# Calculated lattice parameter a, elastic constant C12 and Young's modulus of crystals with the fcc structure

The following values of lattice parameter a, elastic constant C12 and Young's modulus for 8 crystals with the fcc structure are calculated, not measured. The calculations used rVV10 as implemented in VASP.

| crystal | a (Å) | C12 (GPa) | Young's modulus (GPa) |
|---|---|---|---|
| Au | 4.2108 | 124.9 | 46.90 |
| Pd | 3.9802 | 147.5 | 111.07 |
| Cu | 3.6521 | 120.3 | 129.35 |
| Li | 4.2805 | 13.3 | 15.58 |
| Al | 4.0300 | 60.9 | 88.83 |
| Ag | 4.1715 | 83.6 | 73.30 |
| Ni | 3.5375 | 153.3 | 233.63 |
| Re | 3.9513 | 260.7 | 456.76 |

In terms of elastic constant C12, Re comes top with 260.7 GPa and Li bottom with 13.3 GPa. Crystals with a higher elastic constant C12 generally have a higher Young's modulus as well, though not without exception. Au does not follow this pattern: its elastic constant C12 is higher than that of Al (124.9 GPa against 60.9 GPa), yet its Young's modulus is lower (46.90 GPa against 88.83 GPa).